Change in volume per atom and density of states near the Fermi level of point defects in crystals that contain indium

I ran PBEsol calculations in VASP for 7 point defects in crystals that contain indium. The table gives the resulting change in volume per atom and density of states near the Fermi level for each of them.

```
crystal      crystal structure                      defect  change in volume (%)  DOS within 0.4 eV of the Fermi level (states/eV per atom)
GaIn2Te3                 P-3m1  Si-doped, cell of 24 atoms                  -0.3                                                      0.430
InBAsP                    P3m1  Sn-doped, cell of 36 atoms                   0.7                                                      0.110
Ga2InSb2As                P3m1   P-doped, cell of 24 atoms                  -0.9                                                      0.102
In2SbP                     R3m                    7.14% Sn                   0.9                                                      0.120
InCuAgPt                  Pmmm                    12.5% Zn                   0.3                                                      0.350
La2InRu6Si3               Pmm2  Sr-doped, cell of 24 atoms                   0.1                                                      0.817
InAuTe2                    R3m  Cd-doped, cell of 28 atoms                   1.5                                                      0.242
```

Change in volume per atom does not follow density of states near the Fermi level here in any way I can make out.